Density, mean nearest-neighbour distance and formation energy of crystals of two elements

We calculate the density, mean nearest-neighbour distance and formation energy of 17 crystals of two elements. We use MACE-MPA-0 and run the calculations in MACE 0.3.16. The table below shows the results. We list the mean atomic mass for comparison. It comes from the formula, not from the calculations.

```
crystal     structure  density (g/cm³)  mean nearest-neighbour distance (Å)  mean atomic mass (u)  formation energy (eV/atom)
GeC7            P-43m            4.588                                1.645                 19.59                        0.74
Mo2C            P-31m            9.071                                2.107                 67.97                       -0.15
MoC          P6_3/mmc            8.703                                2.191                 53.98                       -0.06
Y2O3             R-3c            5.017                                2.252                 45.16                       -3.66
Cu3S4           Fd-3m            4.521                                2.284                 45.55                       -0.01
NiCu5            R-3m            7.268                                2.395                 62.74                        0.42
Na2O     antifluorite            2.357                                2.421                 20.66                       -1.30
CoNi3      Cu3Au type            8.906                                2.493                 58.75                        0.01
Co3Pd            R-3m            9.625                                2.495                 70.80                        0.09
Ge7Sn            P3m1            5.233                                2.501                 78.39                        0.03
TaNi2          I4/mmm           12.338                                2.601                 99.45                       -0.33
TaAs           I4_1md           12.172                                2.613                127.94                       -0.49
HfFe2     cubic Laves           11.209                                2.620                 96.73                       -0.35
RhRu2       CdI2 type           11.977                                2.660                101.68                        0.07
PtIr        CsCl type           20.561                                2.729                193.65                        0.39
LiAl            Fd-3m            1.766                                2.746                 16.96                       -0.18
ZnAl2            Immm            4.084                                2.829                 39.78                        0.04
```

The mean atomic mass and the density tend to rise together. A higher mean atomic mass usually goes with a higher density. An exception is Ge7Sn against CoNi3. Its mean atomic mass is higher (78.39 u against 58.75 u), yet its density is lower (5.233 g/cm³ against 8.906 g/cm³). Compare the volumes per atom: 24.87 Å³ for Ge7Sn and 10.95 Å³ for CoNi3. The extra room in Ge7Sn more than offsets its heavier atoms. That is why Ge7Sn is the less dense crystal. At the top of the density scale stands PtIr, with 20.561 g/cm³. At the bottom stands LiAl, with 1.766 g/cm³.